Below: formation energy and net spin moment per atom for 13 crystals that contain molybdenum, as calculated with PBEsol in VASP.

```
crystal,structure,formation energy (eV/atom),net moment per atom (μB)
MgFeCuMo,P4mm,0.31,0.58
CoCuPtMo9,P4mm,0.09,0.04
FeNi2Mo,Pmmm,0.00,0.00
Ti6NbCu4Mo,Pmmm,-0.06,0.12
MnCoNi4Pt2Mo8,I4/mmm,-0.09,0.08
MnMo6Se8,R-3,-0.49,0.29
CrMo3N4,P-3m1,-0.65,0.00
TaNbIr4Mo2Si4,Pm,-0.72,0.07
Ti3Cr2MoN6,P-6,-1.05,0.04
Ba2CeMoS6,P4/mmm,-1.42,0.14
CrMoO6,P4/mmm,-1.60,0.04
Ba2CoMoO6,P4/mmm,-2.26,0.29
NbVWMoO10,Pmm2,-2.27,0.04
```

The net spin moment per atom and the formation energy did not follow each other in any clear way here. For the 3 crystals that contain copper, the mean net spin moment per atom came to 0.25 μB. For the remaining crystals it came to 0.10 μB.